**Table of band gap, volume per atom, density and formation energy: crystals of space group P4/mmm**

This table holds calculated band gap, volume per atom, density and formation energy for 7 crystals of space group P4/mmm. The method is PBE, and the program is CP2K 2026.2.

<table>
<tr><th>crystal</th><th>band gap (eV)</th><th>volume per atom (Å³)</th><th>density (g/cm³)</th><th>formation energy (eV/atom)</th></tr>
<tr><td>LaYAl2O6</td><td>3.036</td><td>10.7</td><td>5.88</td><td>-3.20</td></tr>
<tr><td>CaZnGe2O6</td><td>0.282</td><td>10.7</td><td>5.36</td><td>-1.49</td></tr>
<tr><td>Ca2ScTaO6</td><td>1.934</td><td>13.1</td><td>5.11</td><td>-3.12</td></tr>
<tr><td>BaSrMo2O6</td><td>0.000</td><td>13.3</td><td>6.41</td><td>-2.39</td></tr>
<tr><td>SrCaHf2O6</td><td>3.759</td><td>13.9</td><td>6.96</td><td>-3.36</td></tr>
<tr><td>Ni3PtSi8</td><td>0.000</td><td>14.2</td><td>5.80</td><td>-0.32</td></tr>
<tr><td>Sr2ZrPbO6</td><td>0.434</td><td>15.3</td><td>6.18</td><td>-2.41</td></tr>
</table>

By and large, the crystals with the larger band gap are those with the lower formation energy. CaZnGe2O6 and BaSrMo2O6 break the pattern. The band gap of CaZnGe2O6 is larger (0.282 eV against 0.000 eV), but its formation energy is higher (-1.49 eV/atom against -2.39 eV/atom).